**Computed Fermi velocity, density of states near the Fermi level, lattice parameter c and mean nearest-neighbour distance of selected crystals of the WC type**

Listed below are the Fermi velocity, density of states near the Fermi level, lattice parameter c and mean nearest-neighbour distance of 7 crystals of the WC type. All values were calculated at the LDA level, with SIESTA used throughout.

| crystal | mean Fermi velocity (×10⁵ m/s) | DOS within 0.2 eV of the Fermi level (states/eV per atom) | c (Å) | mean nearest-neighbour distance (Å) |
|---|---|---|---|---|
| ZrHf | 3.04 | 0.91 | 5.020 | 3.091 |
| CrN | 3.60 | 0.64 | 2.558 | 1.988 |
| TaCu | 5.10 | 0.63 | 4.500 | 2.720 |
| MoN | 6.43 | 0.52 | 2.816 | 2.161 |
| WP | 7.00 | 0.37 | 3.177 | 2.437 |
| WN | 7.39 | 0.49 | 2.865 | 2.173 |
| SiC | 10.81 | 0.28 | 2.545 | 2.073 |

Among the crystals listed, the mean nearest-neighbour distance is largest for ZrHf, at 3.091 Å, and smallest for CrN, at 1.988 Å. A larger mean nearest-neighbour distance is, in most cases, accompanied by a larger lattice parameter c. SiC goes against this: its mean nearest-neighbour distance is larger than that of CrN (2.073 Å against 1.988 Å), yet its lattice parameter c is smaller (2.545 Å against 2.558 Å). A continuous increase of the mean nearest-neighbour distance is found in the series CrN 1.988 Å, MoN 2.161 Å, WN 2.173 Å, where one element is successively replaced by the one below it in the same group.